**A computational survey of formation energy, volume per atom and shear modulus in crystals that contain hafnium**

For 9 crystals that contain hafnium, the table lists the formation energy, volume per atom and shear modulus as computed with SevenNet-l3i5. I ran all calculations in SevenNet.

```
crystal              formation energy (eV/atom)  volume per atom (Å³)  shear modulus (GPa)
Hf2TiNbO8 (Cmm2)                        -3.0935                  12.2                 82.3
Sr2HfSnN4 (C2/m)                        -0.8531                  14.6                 78.8
Hf4CrN5 (I4/m)                          -1.4705                  11.4                 76.2
Ba3HfPb2O9 (P4/mmm)                     -2.2475                  15.9                 71.0
Sr4ZrHfO8 (P2/m)                        -3.1179                  15.3                 55.4
HfNbPb2O6 (R3m)                         -2.2230                  14.3                 51.5
HfTiGe2 (P2_1/m)                        -0.6311                  17.4                 47.2
HfSi3Ge2C2 (Pm)                         -0.0064                  16.4                 28.6
ZrHf (WC type)                           0.0049                  23.0                 23.4
```

In terms of shear modulus, Hf2TiNbO8 (82.3 GPa) and ZrHf (23.4 GPa) mark the two ends of the set. Across the table, the volume per atom and the shear modulus broadly move in opposite directions. An exception is found for Ba3HfPb2O9 and HfNbPb2O6: the volume per atom of Ba3HfPb2O9 is larger (15.9 Å³ against 14.3 Å³), yet its shear modulus is higher (71.0 GPa against 51.5 GPa).